We calculated the density of states near the Fermi level, product of resistivity and mean free path and Drude plasma energy of 7 crystals of two elements with RPBE, running the calculations in SIESTA. The table gathers the results. Before these calculations, the crystal structures had been relaxed with a different method, PBEsol.

```
crystal  structure  DOS within 0.2 eV of the Fermi level (states/eV per atom)  resistivity × mean free path (×10⁻¹⁶ Ω m²)  Drude plasma energy (eV)
WC         WC type                                                      0.140                                       26.27                      3.20
Li3In2        R-3m                                                      0.203                                       16.83                      5.51
MoC        WC type                                                      0.211                                       16.18                      4.27
Li3Ga2        R-3m                                                      0.181                                       15.20                      5.75
Ag2Bi         R-3m                                                      0.294                                       11.85                      7.39
Li3Zn2        R-3m                                                      0.337                                       10.22                      6.57
InAg2         R-3m                                                      0.302                                        8.65                      8.75
```

In this table, product of resistivity and mean free path and Drude plasma energy tend to pull against each other, with a larger product of resistivity and mean free path in most cases pairing with a lower Drude plasma energy. The trend breaks for Li3In2 and MoC: Li3In2 has a larger product of resistivity and mean free path (16.83 ×10⁻¹⁶ Ω m², against 16.18 ×10⁻¹⁶ Ω m² for MoC), but the Drude plasma energy of Li3In2 is higher, at 5.51 eV against 4.27 eV. The largest product of resistivity and mean free path belongs to WC (26.27 ×10⁻¹⁶ Ω m²), the smallest to InAg2 (8.65 ×10⁻¹⁶ Ω m²).